Band gaps for a set of crystals of four elements

The table below lists the band gaps of 9 crystals of four elements, as calculated with r2SCAN+D3(BJ) in VASP 6.6.1. All structures used here had been relaxed beforehand, with PBE+D3(BJ). Unlike the other columns, the mean atomic mass is obtained from the formula alone and was not calculated.

```
crystal             band gap (eV)  mean atomic mass (u)
Bi4Sb4Te11Se (Pm)            0.26                140.28
BiSb3Te4Se2 (Pm)             0.31                124.26
Ga4Tl4Se5S3 (P3m1)           0.35                 99.22
MgCdI2Br2 (Pmm2)             2.74                 91.72
NaGa2AgBr8 (Amm2)            3.19                 75.79
ZnBeTeSe (Pmm2)              1.83                 70.24
Al3In3Se4S2 (Cm)             1.43                 67.12
Al2B2AsN3 (P3m1)             0.00                 24.07
Li2PH2Cl (Amm2)              0.00                 13.72
```

If the crystals are sorted by mean atomic mass, the values of band gap show no recognisable trend.